The values below are density of states near the Fermi level and Fermi velocity of 9 crystals of space group I-4m2, computed with PBEsol as implemented in SIESTA. Mean atomic masses are taken from the formulas, while all other values are calculated.

```json
[
  {"crystal": "NbAl2Ni", "mean atomic mass (u)": 51.39, "DOS within 0.2 eV of the Fermi level (states/eV per atom)": 0.85, "mean Fermi velocity (×10⁵ m/s)": 2.9},
  {"crystal": "MgZnGa", "mean atomic mass (u)": 53.14, "DOS within 0.2 eV of the Fermi level (states/eV per atom)": 0.45, "mean Fermi velocity (×10⁵ m/s)": 11.3},
  {"crystal": "MgGaAu", "mean atomic mass (u)": 97.00, "DOS within 0.2 eV of the Fermi level (states/eV per atom)": 0.37, "mean Fermi velocity (×10⁵ m/s)": 12.3},
  {"crystal": "MgGaCd", "mean atomic mass (u)": 68.81, "DOS within 0.2 eV of the Fermi level (states/eV per atom)": 0.42, "mean Fermi velocity (×10⁵ m/s)": 11.4},
  {"crystal": "SiPb", "mean atomic mass (u)": 117.64, "DOS within 0.2 eV of the Fermi level (states/eV per atom)": 0.48, "mean Fermi velocity (×10⁵ m/s)": 12.0},
  {"crystal": "MnFePd2", "mean atomic mass (u)": 80.91, "DOS within 0.2 eV of the Fermi level (states/eV per atom)": 0.71, "mean Fermi velocity (×10⁵ m/s)": 3.3},
  {"crystal": "GaSi", "mean atomic mass (u)": 48.90, "DOS within 0.2 eV of the Fermi level (states/eV per atom)": 0.45, "mean Fermi velocity (×10⁵ m/s)": 11.5},
  {"crystal": "MnFePt2", "mean atomic mass (u)": 125.24, "DOS within 0.2 eV of the Fermi level (states/eV per atom)": 0.82, "mean Fermi velocity (×10⁵ m/s)": 3.0},
  {"crystal": "MnFeNi2", "mean atomic mass (u)": 57.04, "DOS within 0.2 eV of the Fermi level (states/eV per atom)": 0.83, "mean Fermi velocity (×10⁵ m/s)": 2.7}
]
```

The Fermi velocity ranges from 2.7 ×10⁵ m/s for MnFeNi2 to 12.3 ×10⁵ m/s for MgGaAu. Where the density of states near the Fermi level is higher, the Fermi velocity is usually lower. Against this tendency, SiPb combines a higher density of states near the Fermi level than MgGaCd (0.48 states/eV per atom against 0.42 states/eV per atom) with a Fermi velocity that is higher (12.0 ×10⁵ m/s against 11.4 ×10⁵ m/s). Replacing one element by the next in its group does not move the Fermi velocity in one direction: MnFeNi2 2.7 ×10⁵ m/s, MnFePd2 3.3 ×10⁵ m/s, MnFePt2 3.0 ×10⁵ m/s. The 3 crystals that contain manganese have a mean Fermi velocity of 3.0 ×10⁵ m/s, the others a mean of 10.2 ×10⁵ m/s.